For 8 sheets that contain tellurium, the layer spacing and band gap were computed at the LDA level with VASP. The values are given in the table.

```
crystal,form,layer spacing (Å),band gap (eV)
ZnPbTe2,2 layers,8.273,0.8
Bi2Te3,"turned 180°, Te over a deeper Te",10.224,0.5
Ge2P2Te,3 layers,10.028,0.0
SnBiSbTe4,2 layers,13.597,0.3
InTe,"turned 180°, Te over In",8.660,0.9
BiSbTe2Se,3 layers,9.763,0.2
GaTe,3 layers,8.233,0.5
HfTe2,2 layers,6.554,0.0
```

The values gave no indication of a clear link between the band gap and the layer spacing.